I ran SevenNet-0 calculations in SevenNet for 10 crystals that contain barium, and the table below gives the Young's modulus, Poisson's ratio and density that came out of them. Calculations of this kind don't show whether all of these crystals can actually be made, and some of them exist only on paper.

```
crystal,Young's modulus (GPa),Poisson's ratio,density (g/cm³)
Ba3Ti2SnO9 (P-3m1),234,0.2477,6.26
Ba2Sn3PbO9 (P4/mmm),199,0.2628,7.51
BaSn2PbO6 (P4/mmm),198,0.2693,7.83
BaSrHfNbO6 (Pmmm),185,0.3028,6.90
Ba4TiTa2FeO12 (I4/mmm),176,0.2806,7.11
Ba2CaNb4PbO12 (I4/mmm),159,0.3428,6.46
Ba2LiRuO6 (Fm-3m),103,0.3013,5.86
BaSrAl8 (Cmmm),38,0.3642,3.17
BaSrO4 (C2/m),31,0.3935,4.00
BaTiTe3 (P6_3/mmc),10,0.4456,5.88
```

The Young's modulus tends to move opposite to the Poisson's ratio, in the sense that crystals whose Poisson's ratio is higher mostly have a lower Young's modulus. An example that does not follow the pattern is BaSrHfNbO6, whose Poisson's ratio of 0.3028 exceeds the 0.2806 of Ba4TiTa2FeO12, while the Young's modulus of BaSrHfNbO6 (185 GPa) is higher than that of Ba4TiTa2FeO12 (176 GPa). The Poisson's ratio ranges from 0.2477 for Ba3Ti2SnO9 up to 0.4456 for BaTiTe3. Among the crystals that contain tin, of which there are 3, the mean Poisson's ratio comes to 0.2599. The other crystals have a mean of 0.3473.